Table of maximum zone-centre phonon frequency without LO shift, lattice parameter a, linear thermal expansion coefficient at 300 K and elastic constant C44 for crystals with the cubic Laves structure

Listed below are 8 crystals with the cubic Laves structure together with their maximum zone-centre phonon frequency without LO shift, lattice parameter a, linear thermal expansion coefficient at 300 K and elastic constant C44, as obtained from calculations with PET-OMAD-S in UPET.

```
crystal  max. phonon at Γ, no LO shift (cm⁻¹)   a (Å)  linear thermal expansion at 300 K (×10⁻⁶/K)  C44 (GPa)
BaPt2                                     169  7.9092                                        12.09         50
NaAg2                                     218  7.8502                                        18.84         29
LaNi2                                     232  7.2340                                        15.99         35
SrRh2                                     234  7.6134                                        12.05         48
SrAl2                                     286  8.1922                                        19.75         35
LaAl2                                     306  8.0271                                        12.28         25
YAl2                                      384  7.7997                                        12.01         53
ScAl2                                     467  7.5261                                        10.01         57
```

Of all crystals listed, ScAl2 shows the highest elastic constant C44 (57 GPa). At the other end of the range stands LaAl2, with 25 GPa. Ordering the crystals by linear thermal expansion coefficient at 300 K shows that the elastic constant C44 mostly runs the other way. Those with a larger linear thermal expansion coefficient at 300 K usually have a lower elastic constant C44. A counterexample is provided by SrAl2 and LaAl2. The former has the larger linear thermal expansion coefficient at 300 K, 19.75 ×10⁻⁶/K as opposed to 12.28 ×10⁻⁶/K, but the higher elastic constant C44, 35 GPa as opposed to 25 GPa. Descending one group of the periodic table in the series ScAl2 57 GPa, YAl2 53 GPa, LaAl2 25 GPa, the elastic constant C44 decreases at every step.